# Films with (010) faces, with calculated electron affinity, minimum direct gap and ionisation energy

Calculations with PBE+D3(BJ) in VASP 6.6.1 gave the electron affinity, minimum direct gap and ionisation energy of 9 films with (010) faces, which are collected in the table. Before these calculations, the structures were relaxed with PBEsol, which is not the method used here.

| crystal | crystal structure | film | electron affinity (eV) | minimum direct gap (eV) | ionisation energy (eV) |
|---|---|---|---|---|---|
| LiC(010) | Immm | 12.1 Å | 3.503 | 2.8 | 6.21 |
| SiGeO4(010) | Cmmm | 6.1 Å | 5.540 | 2.4 | 7.96 |
| Li2AlGaO4(010) | C2/m | 4.3 Å | 3.272 | 2.0 | 5.31 |
| Al2GaP3(010) | Imm2 | 11.6 Å | 4.293 | 1.8 | 5.55 |
| Ga3InP4(010) | Cm | 9.8 Å | 4.265 | 1.4 | 5.26 |
| AgBiO2(010) | C2/m | 8.8 Å | 3.304 | 1.2 | 4.54 |
| AlGa2SbAs2(010) | Imm2 | 8.3 Å | 4.010 | 1.0 | 4.76 |
| InTe(010) | C2/m | 8.9 Å | 4.396 | 0.7 | 4.95 |
| Ba2CuO3(010) | Immm | 8.2 Å | 2.404 | 0.7 | 3.05 |

A higher ionisation energy mostly goes together with a larger minimum direct gap in this table. Against the tendency, InTe(010) shows a higher ionisation energy than AgBiO2(010) (4.95 eV against 4.54 eV) together with a smaller minimum direct gap (0.7 eV against 1.2 eV).